This file holds maximum atomic spin moments for 8 crystals of space group P4/mmm. The values come from r2SCAN calculations run in the unnamed plane-wave code. The structures used here come from an earlier relaxation with PBE. Unlike the other values, the mean atomic mass does not come from the calculations. It is fixed by the formula.

```
crystal    max. spin moment of an atom (μB)  mean atomic mass (u)
Ti2MnCo                               1.030                    52
Ba2VSbO6                              1.261                    54
V3Zn8Pd                               1.960                    65
Ba2ZrMnO6                             2.584                    52
Fe5Co2Pd3                             3.322                    72
Fe7Co4Pd3                             3.331                    68
FePd3                                 3.634                    94
SrEuSe2                               6.865                    99
```

SrEuSe2 has the largest maximum atomic spin moment in the table, 6.865 μB. Ti2MnCo has the smallest maximum atomic spin moment, 1.030 μB. In most cases, the mean atomic mass is higher where the maximum atomic spin moment is larger. This is a tendency, not a rule. The trend does not hold for Ba2ZrMnO6 and Ba2VSbO6. Maximum atomic spin moment: 2.584 μB for Ba2ZrMnO6, 1.261 μB for Ba2VSbO6. Mean atomic mass: 52 u for Ba2ZrMnO6, 54 u for Ba2VSbO6. So Ba2ZrMnO6 has the larger maximum atomic spin moment, but its mean atomic mass is lower.